Poisson's ratio, shear modulus, mean nearest-neighbour distance and Debye temperature computed for crystals of two elements

Using MACE 0.3.16 at the MACE-MPA-0 level, we obtain the Poisson's ratio, shear modulus, mean nearest-neighbour distance and Debye temperature for 12 crystals of two elements. The table below summarizes them.

| crystal | structure | Poisson's ratio | shear modulus (GPa) | mean nearest-neighbour distance (Å) | elastic Debye temperature (K) |
|---|---|---|---|---|---|
| Hf8O13 | R-3 | 0.3992 | 33.1 | 2.0824 | 265.78 |
| ZrPt8 | I4/mmm | 0.3599 | 74.2 | 2.8172 | 262.79 |
| InPt3 | Cu3Au type | 0.3580 | 59.2 | 2.8682 | 241.86 |
| NbRu3 | Cu3Au type | 0.3249 | 98.3 | 2.7725 | 405.41 |
| CuRu | P3m1 | 0.3187 | 83.0 | 2.6098 | 398.97 |
| Ni7Ru | Fm-3m | 0.3052 | 97.1 | 2.5247 | 477.17 |
| Co3Ni | P2/m | 0.2974 | 98.3 | 2.4648 | 496.16 |
| Ni2Rh7 | P-31m | 0.2938 | 124.7 | 2.6465 | 461.35 |
| GaP | R-3m | 0.2931 | 40.5 | 2.3017 | 382.80 |
| GeSe | R3m | 0.2863 | 14.9 | 2.6915 | 193.58 |
| GaAs | zinc blende | 0.2806 | 33.2 | 2.4851 | 295.51 |
| WB4 | Immm | 0.2048 | 193.1 | 1.8999 | 753.88 |

The Debye temperature spans a range from 193.58 K for GeSe to 753.88 K for WB4. Crystals with a higher shear modulus mostly have a higher Debye temperature as well. One exception concerns ZrPt8 and GaP: ZrPt8 has the higher shear modulus, 74.2 GPa compared with 40.5 GPa, but its Debye temperature, 262.79 K, is lower than the 382.80 K of GaP.